## Tabulated defect formation energy and maximum gap near the Fermi level for point defects in crystals that contain silicon

The table that follows gives calculated values of defect formation energy and maximum gap near the Fermi level for 9 point defects in crystals that contain silicon. All calculations were run in VASP with PBEsol.

```
crystal,crystal structure,defect,defect formation energy (eV),max. gap near the Fermi level (eV)
MgAg2SiS4,I-4,"Mg vacancy, cell of 31 atoms",4.3,1.799
SiCO4,P2,"Si vacancy (site 2 of 2), cell of 35 atoms",14.5,5.315
Si2Ge5,C2/m,"Ge-on-Si antisite (next to 4 Ge), cell of 28 atoms",0.0,0.368
LuScSi2O7,C2,"Si vacancy, cell of 32 atoms",15.9,3.913
Al2Ga2SiO8,C2/m,"Al vacancy, cell of 25 atoms",12.6,3.370
SrSiN2,P2_1/c,"N vacancy (3-fold site), cell of 31 atoms",4.4,2.031
Si2SnO6,C2,"O vacancy (site 3 of 3), cell of 35 atoms",3.5,3.218
Si7Sn,R3m,"H interstitial, cell of 33 atoms",1.1,0.215
CaTiSiO5,C2/c,"Ca vacancy, cell of 31 atoms",10.1,2.799
```

Within this set, the Si vacancy in SiCO4 shows the largest maximum gap near the Fermi level and the H interstitial in Si7Sn the smallest. The table shows a general tendency for the defect formation energy to rise with the maximum gap near the Fermi level, even if individual crystals depart from it. Counter to this trend, the maximum gap near the Fermi level of the O vacancy in Si2SnO6 (3.218 eV) is larger than that of the N vacancy in SrSiN2 (2.031 eV), and yet the defect formation energy of the O vacancy in Si2SnO6 (3.5 eV) is lower than that of the N vacancy in SrSiN2 (4.4 eV). Taken together, the 5 crystals that contain oxygen reach a mean maximum gap near the Fermi level of 3.723 eV. For the remaining crystals the mean is 1.103 eV. All defects considered here are neutral. Their energies are given for atoms exchanged with the pure elements.